Table of Young's modulus, lattice parameter a and Poisson's ratio for crystals of space group P3m1 that contain sulfur

Below are the Young's modulus, lattice parameter a and Poisson's ratio of 10 crystals of space group P3m1 that contain sulfur. The values come from optB88-vdW calculations done in CP2K 2026.2, not from measurement.

```
crystal    Young's modulus (GPa)  a (Å)  Poisson's ratio
Mo2SeS3                       89  3.230           0.2409
WMoSe2S2                      87  3.266           0.2349
NbWSe2S2                      75  3.340           0.2640
Pt4Se5S3                      75  3.713           0.2340
SiSeS                         69  3.429           0.2352
TiSeS                         62  3.488           0.2350
Zn3HgSeS3                     61  3.985           0.3329
WSnSe2S2                      59  3.608           0.2541
Ti3Se5S                       58  3.533           0.2384
Sn3Se5S                       45  3.912           0.2677
```

Zn3HgSeS3 has the largest lattice parameter a in the table, 3.985 Å, and Mo2SeS3 the smallest, 3.230 Å. As a rule, the Young's modulus tends to be lower where the lattice parameter a is larger. Compare Pt4Se5S3 and TiSeS: Pt4Se5S3 has a larger lattice parameter a, 3.713 Å against 3.488 Å, and still its Young's modulus of 75 GPa is higher than the 62 GPa of TiSeS.